**Table of mean nearest-neighbour distance, formation energy and density for crystals of space group Amm2**

The following table gives calculated mean nearest-neighbour distance, formation energy and density for 20 crystals of space group Amm2. The calculations used LDA as implemented in SIESTA 5.4.2.

| crystal | mean nearest-neighbour distance (Å) | formation energy (eV/atom) | density (g/cm³) |
|---|---|---|---|
| Ca4Mg7Zn | 3.08 | -0.14 | 2.194 |
| Si7Sn | 2.38 | 0.08 | 3.040 |
| LiNbO3 | 1.88 | -2.86 | 4.082 |
| LiTaS3 | 2.29 | -1.05 | 4.368 |
| Li2Nb3TeS6 | 2.47 | -1.36 | 4.479 |
| MgZn2CdO4 | 1.97 | -1.88 | 5.278 |
| Sr2Zr2Te3Se3 | 2.84 | -1.34 | 5.530 |
| Zr3SiO8 | 1.91 | -3.62 | 5.723 |
| Zr3GeO8 | 1.97 | -3.42 | 6.151 |
| VWO5 | 1.85 | -2.66 | 6.180 |
| Al3NiCuRh | 2.49 | -0.69 | 6.882 |
| In5Ag3Sn3Sb | 2.84 | 0.04 | 7.593 |
| CdPb5Se2S4 | 2.74 | -0.54 | 7.987 |
| SnPbSbH | 2.68 | 0.19 | 8.331 |
| IrWO5 | 1.88 | -1.78 | 8.515 |
| Hf3Ti3Al2Ni | 2.63 | -0.30 | 8.644 |
| In2W2SiP | 2.56 | 0.03 | 10.035 |
| CuAuPd4Sn2 | 2.71 | -0.35 | 12.334 |
| Hf3CoRu2B3 | 2.33 | -0.81 | 12.693 |
| CrW2CN2 | 2.11 | -0.65 | 13.651 |

In most pairs of crystals, the one whose formation energy is higher also has the larger mean nearest-neighbour distance. Take Si7Sn and Sr2Zr2Te3Se3. The formation energy of Si7Sn is higher, 0.08 eV/atom against -1.34 eV/atom, but its mean nearest-neighbour distance, 2.38 Å, is smaller than that of Sr2Zr2Te3Se3, 2.84 Å. A mean formation energy of -2.70 eV/atom applies to the 6 crystals that contain oxygen, while the rest average -0.49 eV/atom.

Whether all of these crystals can be prepared is not shown by such calculations, and several exist only in theory.